Values: band gaps of 17 crystals that contain indium, obtained from PBE0@PBE calculations run in GPAW. Structures: relaxed with PBE+D3(BJ) before these calculations. The mean atomic mass follows directly from the formula.

| crystal | structure | mean atomic mass (u) | band gap (eV) |
|---|---|---|---|
| Ga2InSe2S | Cm | 74.04 | 2.13 |
| MgIn2Se4 | I-42d | 81.40 | 2.43 |
| Ga3InTe4 | P3m1 | 104.30 | 1.33 |
| Ga4In4Se5S3 | P3m1 | 76.83 | 1.91 |
| InS | P-6m2 | 73.44 | 2.17 |
| InBAsN | P-6m2 | 53.64 | 1.69 |
| InTe | P-6m2 | 121.21 | 1.35 |
| Al2Ga5InSe8 | P3m1 | 71.82 | 2.24 |
| GaIn3Se2S2 | P3m1 | 79.53 | 1.70 |
| InSe | P-6m2 | 96.90 | 1.56 |
| GaInSeS | Cm | 73.89 | 2.09 |
| GaIn3Se4 | Pm | 91.26 | 1.61 |
| GaInS2 | P-3m1 | 62.17 | 2.49 |
| MgIn2Se4 | spinel | 81.40 | 2.42 |
| In2TeSe | Cm | 109.05 | 1.29 |
| InBiSe3 | P2_1/m | 112.14 | 1.29 |
| GaIn3Te4 | P3m1 | 115.57 | 1.25 |

The band gap ranges from 1.25 eV for GaIn3Te4 to 2.49 eV for GaInS2. In most pairs of crystals, the one with the higher mean atomic mass has the smaller band gap. Compare MgIn2Se4 (I-42d) and InBAsN: the mean atomic mass is 81.40 u against 53.64 u, so higher for MgIn2Se4 (I-42d), but the band gap of MgIn2Se4 (I-42d), 2.43 eV, is larger than the 1.69 eV of InBAsN. Mean band gap: 1.31 eV for the 4 crystals that contain tellurium, 1.98 eV for the rest.